Volume per atom, density of states near the Fermi level, Fermi velocity and density of crystals of three elements: calculated values

The following table presents the volume per atom, density of states near the Fermi level, Fermi velocity and density of 7 crystals of three elements, as calculated with PW91 using ABINIT 10.8.3.

```
crystal     structure  volume per atom (Å³)  DOS within 0.2 eV of the Fermi level (states/eV per atom)  mean Fermi velocity (×10⁵ m/s)  density (g/cm³)
WSiC2             R3m                 11.76                                                        0.4                             3.4            8.328
TiWSi2          P-6m2                 15.07                                                        0.5                             4.3            7.930
MgCuBi   half-Heusler                 22.17                                                        0.2                             7.9            7.412
AlAgTe2         P-3m1                 25.42                                                        0.2                             4.8            6.370
MgCuSn   half-Heusler                 20.24                                                        0.4                             9.7            5.648
TiMoSi2         P-6m2                 15.06                                                        0.5                             3.8            5.513
MoSiC2            R3m                 11.72                                                        0.4                             3.0            5.245
```

Among the crystals in the table, MgCuSn has the highest Fermi velocity, at 9.7 ×10⁵ m/s, and MoSiC2 has the lowest Fermi velocity, at 3.0 ×10⁵ m/s. A higher Fermi velocity is, for the most part, accompanied by a larger volume per atom. MgCuSn and AlAgTe2 do not follow the tendency. The Fermi velocity is 9.7 ×10⁵ m/s for MgCuSn and 4.8 ×10⁵ m/s for AlAgTe2, so higher for MgCuSn, while the volume per atom of MgCuSn (20.24 Å³) is smaller than that of AlAgTe2 (25.42 Å³). Calculations with PW91 ordinarily yield slightly enlarged volumes and, in consequence, slightly reduced densities.